Calculated values of the maximum zone-centre phonon frequency without LO shift, elastic constant C44, shear modulus and elastic constant C12 follow for 12 crystals that contain thallium. The method is MACE-MPA-0, and the program is MACE.

```
crystal      structure  max. phonon at Γ, no LO shift (cm⁻¹)  C44 (GPa)  shear modulus (GPa)  C12 (GPa)
Ba2TlRuO6        Fm-3m                                 627.5       44.8                 47.2       75.6
Sc3TlN           Pm-3m                                 370.2       97.8                 78.1       64.0
GaTlCu2S4        I-42m                                 297.4       32.5                 23.6       53.0
Tl3I2Br          P-6m2                                 118.8        8.3                  5.3       10.9
ScZnTl        P6_3/mmc                                 204.9       41.6                 43.0       56.5
Al2Tl2CoAu        R-3m                                 332.5       17.9                 23.2       21.8
GdTlHg        P6_3/mmc                                 115.5       22.8                 21.4       47.0
AlTlNi2         P4/mmm                                 234.0       69.2                 40.6       64.8
AlTlAsP           P3m1                                 351.4       18.6                 23.0       50.2
AlGaTlP3          P3m1                                 423.0       23.4                 29.4       54.5
Y2GaTlO6            R3                                 561.2       45.0                 48.1      123.4
Ti12Zn2TlSn      P-6m2                                 194.8       42.5                 23.1      126.9
```

Highest value of maximum zone-centre phonon frequency without LO shift: Ba2TlRuO6, 627.5 cm⁻¹. Lowest value: GdTlHg, 115.5 cm⁻¹. Crystals with a higher shear modulus mostly have a higher maximum zone-centre phonon frequency without LO shift as well. Compare ScZnTl with AlTlAsP: the shear modulus is 43.0 GPa and 23.0 GPa, so ScZnTl has the higher shear modulus. The maximum zone-centre phonon frequency without LO shift of ScZnTl (204.9 cm⁻¹) is nevertheless lower than that of AlTlAsP (351.4 cm⁻¹).